### Density of states near the Fermi level, distance to the site's neighbours and change in volume per atom in a set of point defects in crystals that contain zirconium

In the following table I have gathered the density of states near the Fermi level, distance to the site's neighbours and change in volume per atom of 6 point defects in crystals that contain zirconium, which were obtained from LDA calculations carried out in the unnamed code.

| crystal | crystal structure | defect | DOS within 0.4 eV of the Fermi level (states/eV per atom) | mean distance to neighbours (Å) | change in volume (%) |
|---|---|---|---|---|---|
| ZrHfC | Pmn2_1 | Ta-doped, cell of 24 atoms | 0.62 | 2.171 | −1.0 |
| Zr3HfTiN5 | R3m | Pb-doped, cell of 40 atoms | 0.31 | 2.412 | 2.4 |
| Zr2NbMoN4 | Pmm2 | Pb-doped, cell of 32 atoms | 0.35 | 2.459 | 2.8 |
| Zr3Hf3C2N2 | Pm | Se-doped, cell of 30 atoms | 0.50 | 2.493 | 3.8 |
| ZrHfAs3Se | Cmm2 | Si-doped, +3% biaxial strain in the (110) plane, cell of 24 atoms | 0.26 | 2.830 | −0.2 |
| Zr5Si2C3 | R-3m | Al-doped, cell of 30 atoms | 0.29 | 2.882 | 0.9 |

Knowing the distance to the site's neighbours of a crystal in this table does not give a clear indication of its change in volume per atom. At 3.8 %, the change in volume per atom of Se-doped Zr3Hf3C2N2 is the largest in the table, whereas Ta-doped ZrHfC has the smallest change in volume per atom, with −1.0 %. A mean change in volume per atom of 3.0 % is found for the 3 crystals that contain nitrogen, against −0.1 % for all the others.